### Table: maximum zone-centre phonon frequency without LO shift and mean nearest-neighbour distance for crystals of two elements

Below are 18 crystals of two elements with their maximum zone-centre phonon frequency without LO shift and mean nearest-neighbour distance, as calculated in the unnamed plane-wave code with PBEsol.

| crystal | structure | max. phonon at Γ, no LO shift (cm⁻¹) | mean nearest-neighbour distance (Å) |
|---|---|---|---|
| Al3Cu | I4/mmm | 342.74 | 2.75 |
| TiAl | P4/mmm | 310.36 | 2.80 |
| Si5C | P-3m1 | 719.32 | 2.12 |
| MgTa | CsCl type | 300.56 | 2.86 |
| AlN | zinc blende | 648.34 | 1.90 |
| InAs | NiAs type | 137.83 | 2.84 |
| RuSi | CsCl type | 235.32 | 2.52 |
| FeAs2 | Pnnm | 341.65 | 2.33 |
| LiTi2 | P6_3/mmc | 474.41 | 2.63 |
| PdPt3 | Cu3Au type | 211.17 | 2.76 |
| ScCu | CsCl type | 193.23 | 2.78 |
| BaSn3 | Cu3Au type | 138.17 | 3.45 |
| Si3N4 | Fd-3m | 953.92 | 1.81 |
| CdO | wurtzite | 432.30 | 2.18 |
| Al2O3 | P-4m2 | 789.45 | 1.94 |
| VMo3 | Immm | 288.78 | 2.67 |
| Cr5W2 | C2/m | 308.80 | 2.49 |
| SiGe | R-3m | 480.59 | 2.37 |

Of all crystals in the table, Si3N4 has the highest maximum zone-centre phonon frequency without LO shift (953.92 cm⁻¹) and InAs the lowest maximum zone-centre phonon frequency without LO shift (137.83 cm⁻¹). On the whole, the maximum zone-centre phonon frequency without LO shift and the mean nearest-neighbour distance move in opposite directions: a higher maximum zone-centre phonon frequency without LO shift tends to come with a smaller mean nearest-neighbour distance.

TiAl and RuSi go the other way. Although the maximum zone-centre phonon frequency without LO shift of TiAl (310.36 cm⁻¹) is higher than that of RuSi (235.32 cm⁻¹), the mean nearest-neighbour distance of TiAl (2.80 Å) is larger than that of RuSi (2.52 Å). Crystals that contain silicon (4 of them) have a mean maximum zone-centre phonon frequency without LO shift of 597.29 cm⁻¹, compared with 351.27 cm⁻¹ for the others.